**Computed densities of states near the Fermi level of crystals that contain bismuth**

Here we list densities of states near the Fermi level for 9 crystals that contain bismuth. The calculations used RPBE and were run in GPAW 26.7.0. Before these calculations, all structures had been relaxed with PBEsol. The mean atomic mass is given by the formula of each crystal. It is not a result of the calculations.

```
crystal      structure  mean atomic mass (u)  DOS within 0.2 eV of the Fermi level (states/eV per atom)
BiFeO3             R3m                 62.56                                                        0.6
ZnCu5BiAsP2       Amm2                 72.90                                                        0.4
LiCo4Bi2P       P4/mmm                 86.45                                                        1.1
ZnCd5BiAsP2       Amm2                 97.33                                                        0.1
Ni3Sn2Bi2           Cm                118.78                                                        0.4
Ga2In2Bi3P        Pmm2                128.38                                                        0.1
LiPt4Bi2P       P4/mmm                154.52                                                        0.5
Ba3LaBi2          Immm                161.48                                                        1.0
TlBi         CsCl type                206.68                                                        0.5
```

The mean atomic mass does not follow the density of states near the Fermi level in any clear way in these data.